### Computed maximum shift of a host atom and defect formation energy for a set of point defects in crystals that contain barium

This step of the workflow collects the maximum shift of a host atom and defect formation energy of 8 point defects in crystals that contain barium, each calculated with r2SCAN using VASP 6.6.1.

| crystal | crystal structure | defect | max. shift of a host atom (Å) | defect formation energy (eV) |
|---|---|---|---|---|
| Ba2SrTi3O9 | Amm2 | Ti vacancy (site 2 of 2), cell of 29 atoms | 0.317 | 15.6 |
| BaAgAs | P6_3/mmc | As vacancy, cell of 23 atoms | 0.017 | 3.5 |
| BaZr2PbO6 | I4mm | Ba interstitial, cell of 31 atoms | 1.449 | 6.0 |
| BaCl2 | Pnma | Cl vacancy (3-fold site), cell of 23 atoms | 0.044 | 4.8 |
| BaTiO3 | P4mm | Ba vacancy, cell of 29 atoms | 0.109 | 9.9 |
| BaSi2 | P4_332 | Si interstitial, cell of 25 atoms | 1.259 | 2.6 |
| BaSrCd4As4 | P-3m1 | Cd-on-As antisite (4-fold site), cell of 30 atoms | 0.095 | 2.9 |
| Ba2TiNbO6 | P4/mmm | O vacancy (next to 1 Nb and 1 Ti), cell of 29 atoms | 0.048 | 6.7 |

Knowing the maximum shift of a host atom of a crystal in this set says little about its defect formation energy. Among the crystals, 3 contain titanium. Their mean defect formation energy is 10.7 eV, compared with 4.0 eV for the remaining ones. The defects are neutral, and their energies are for atoms exchanged with the pure elements.